The electron affinity, ionisation energy and band gap of 6 films with (100) faces are given in the table below. None of these values is measured: each was calculated with LDA in CP2K. The crystal structures had already been relaxed with PBEsol before these calculations were done.

<table>
<tr><th>crystal</th><th>crystal structure</th><th>film</th><th>electron affinity (eV)</th><th>ionisation energy (eV)</th><th>band gap (eV)</th></tr>
<tr><td>GaIn2As3(100)</td><td>I-4m2</td><td>6.3 Å</td><td>4.739</td><td>4.9</td><td>0.2</td></tr>
<tr><td>ZrO2(100)</td><td>P4_2/nmc</td><td>5.4 Å</td><td>2.626</td><td>5.1</td><td>2.5</td></tr>
<tr><td>Ag2S(100)</td><td>Cmcm</td><td>7.0 Å</td><td>4.652</td><td>5.3</td><td>0.6</td></tr>
<tr><td>AlIn2As3(100)</td><td>Imm2</td><td>4.2 Å</td><td>3.739</td><td>5.3</td><td>1.6</td></tr>
<tr><td>Na3VO4(100)</td><td>I-42m</td><td>10.0 Å</td><td>2.913</td><td>5.4</td><td>2.5</td></tr>
<tr><td>GaAlN2(100)</td><td>P-4m2</td><td>11.0 Å</td><td>3.921</td><td>5.9</td><td>2.0</td></tr>
</table>

On the whole, crystals with a larger band gap have a smaller electron affinity, although the pattern is not perfect. One exception concerns GaAlN2(100) and AlIn2As3(100). The band gap is larger for GaAlN2(100) (2.0 eV) than for AlIn2As3(100) (1.6 eV), while the electron affinity of GaAlN2(100), at 3.921 eV, is larger than that of AlIn2As3(100), at 3.739 eV.